**Transverse speed of sound, isotopically pure lattice thermal conductivity at 300 K, maximum zone-centre phonon frequency without LO shift and effective electron mass of crystals that contain calcium from calculation**

For 8 crystals that contain calcium, the transverse speed of sound, isotopically pure lattice thermal conductivity at 300 K, maximum zone-centre phonon frequency without LO shift and effective electron mass given below were calculated with PBEsol using VASP.

```
crystal,structure,transverse speed of sound (km/s),"lattice thermal conductivity at 300 K, single isotopes (W/(m K))","max. phonon at Γ, no LO shift (cm⁻¹)",electron mass (mₑ)
Ca2Nb2O7,C2/m,2.87,4.9,868.0,2.365
Ca6GeO8,Fm-3m,4.53,8.5,515.3,0.409
Sr2CaO3,P-3m1,3.72,7.0,467.0,0.513
Ca2MgS3,P-3m1,3.97,11.1,342.4,0.424
Ca2MgSe3,P-3m1,2.96,6.7,286.5,0.400
Ca2PI,R-3m,2.59,2.5,254.6,0.432
CaS,rock salt,3.96,29.1,230.5,0.397
Ca2Si,antifluorite,3.55,7.6,222.0,0.368
```

Comparing any two crystals, the one with the higher isotopically pure lattice thermal conductivity at 300 K usually has the higher transverse speed of sound too. For CaS and Ca6GeO8, the isotopically pure lattice thermal conductivity at 300 K is 29.1 W/(m K) and 8.5 W/(m K), and the transverse speed of sound is 3.96 km/s and 4.53 km/s. Here the crystal with the higher isotopically pure lattice thermal conductivity at 300 K has the lower transverse speed of sound, against the tendency. The highest transverse speed of sound belongs to Ca6GeO8, at 4.53 km/s. The lowest belongs to Ca2PI, at 2.59 km/s.